Data brief: minimum direct gap, volume per atom and formation energy of crystals of three elements

This brief covers 11 crystals of three elements. For each, it gives minimum direct gap, volume per atom and formation energy. The values come from GAM calculations run in VASP.

| crystal | structure | minimum direct gap (eV) | volume per atom (Å³) | formation energy (eV/atom) |
|---|---|---|---|---|
| SrMg2O3 | Immm | 3.3 | 12.73 | −2.2289 |
| YCuO2 | R-3m | 3.0 | 16.00 | −2.1030 |
| CaSnO3 | I4/mcm | 2.1 | 13.14 | −1.9480 |
| MgHF | P4/nmm | 1.6 | 9.94 | −1.5376 |
| SnPbO3 | I4/mcm | 1.7 | 14.27 | −1.2479 |
| NaPN2 | I-42d | 5.0 | 10.98 | −0.5174 |
| TiPtSn | half-Heusler | 1.2 | 20.56 | −0.3782 |
| GaIn6P7 | R3 | 1.1 | 25.45 | −0.1131 |
| AlIn4P5 | I-4m2 | 1.4 | 24.98 | −0.0496 |
| SrB2C2 | I4/mcm | 0.7 | 11.96 | −0.0156 |
| Al5Sb3P2 | R3m | 0.3 | 26.36 | 0.3308 |

NaPN2 has the largest minimum direct gap in the table: 5.0 eV. Al5Sb3P2 has the smallest: 0.3 eV. The minimum direct gap and the formation energy tend to move in opposite directions. Crystals with a larger minimum direct gap mostly have a lower formation energy. NaPN2 goes against this trend. Its minimum direct gap is larger than that of CaSnO3, 5.0 eV against 2.1 eV. Yet its formation energy is higher, −0.5174 eV/atom against −1.9480 eV/atom.